Results for crystals with the zinc-blende structure that contain boron: band gap, density and volume per atom

Calculations were carried out with the unnamed plane-wave code at the PBE level for 7 crystals with the zinc-blende structure that contain boron. The band gap, density and volume per atom obtained are listed below. The column for the mean atomic mass is given by the formula and does not depend on the calculations.

\begin{tabular}{lrrrr}
\hline
crystal & band gap (eV) & mean atomic mass (u) & density (g/cm³) & volume per atom (Å³) \\
\hline
HfB & 0.0 & 95 & 8.72 & 18.03 \\
TiB & 0.0 & 29 & 3.19 & 15.25 \\
BC & 0.0 & 11 & 2.79 & 6.79 \\
ZrB & 0.0 & 51 & 4.59 & 18.47 \\
BiB & 0.1 & 110 & 8.66 & 21.07 \\
BAs & 1.2 & 43 & 5.12 & 13.90 \\
BN & 4.5 & 12 & 3.46 & 5.95 \\
\hline
\end{tabular}

The mean atomic mass and the density are found to rise together in most cases. A departure from this tendency is seen for TiB and BN. Although the mean atomic mass of TiB (29 u) is higher than that of BN (12 u), its density is lower, at 3.19 g/cm³ against 3.46 g/cm³.

Heavier atoms and a lower density are both found for TiB relative to BN. The explanation lies in the room the atoms take up: a volume per atom of 15.25 Å³ is obtained for TiB, compared with 5.95 Å³ for BN. With density given by mean atomic mass over volume per atom, the volume difference determines the order. A continuous increase of the density is found in the series TiB 3.19 g/cm³, ZrB 4.59 g/cm³, HfB 8.72 g/cm³, where one element is successively replaced by the one below it in the same group. Of all entries, HfB has the highest density and BC the lowest, with 8.72 g/cm³ and 2.79 g/cm³ respectively.

With PBE, band gaps are generally obtained smaller than the measured values.